The mean nearest-neighbour distance and surface energy of films that contain niobium

This table covers 16 films that contain niobium. Its columns show the mean nearest-neighbour distance and surface energy. Each value is the result of a calculation with PET-OMat-S, done in UPET.

| crystal | crystal structure | film | mean nearest-neighbour distance (Å) | surface energy (J/m²) |
|---|---|---|---|---|
| TaNbO5(010) | Cm | 5.8 Å | 1.882 | 0.6 |
| NbVC2(11-20) | P-6m2 | 8.8 Å | 2.054 | 2.3 |
| Nb4O5(001) | P4_2/nmc | 9.6 Å | 2.074 | 1.7 |
| TaNb2C3(10-10) | P-3m1 | 8.2 Å | 2.108 | 2.9 |
| TaNbC2(100) | C2/m | 4.4 Å | 2.166 | 1.4 |
| Nb2C(10-10) | CdI2 type | 10.8 Å | 2.169 | 2.8 |
| Ta2NbC3(010) | Immm | 4.5 Å | 2.170 | 1.4 |
| NbN(10-10) | NiAs type | 7.5 Å | 2.171 | 1.6 |
| Hf2TaNbC4(010) | C2/m | 4.8 Å | 2.197 | 3.3 |
| NbVS4(010) | Cmmm | 12.4 Å | 2.335 | 0.2 |
| TiNbSi4(010) | Amm2 | 7.1 Å | 2.486 | 1.9 |
| TaNbAsP(100) | Imm2 | 5.0 Å | 2.499 | 2.3 |
| NbWSi4(100) | Cmmm | 4.6 Å | 2.545 | 1.8 |
| TiNbSi2(100) | Immm | 7.2 Å | 2.579 | 1.8 |
| NbAs2(100) | C2/m | 4.1 Å | 2.593 | 0.9 |
| TiNb(100) | Cmmm | 9.7 Å | 2.760 | 1.8 |

The mean nearest-neighbour distance and the surface energy vary here without a clear connection. Compare TaNbC2(100) and Hf2TaNbC4(010). Their mean nearest-neighbour distance barely differs: 2.166 Å against 2.197 Å. Their surface energy does: 1.4 J/m² against 3.3 J/m². At the top for mean nearest-neighbour distance stands TiNb(100), with 2.760 Å. At the bottom stands TaNbO5(010), with 1.882 Å.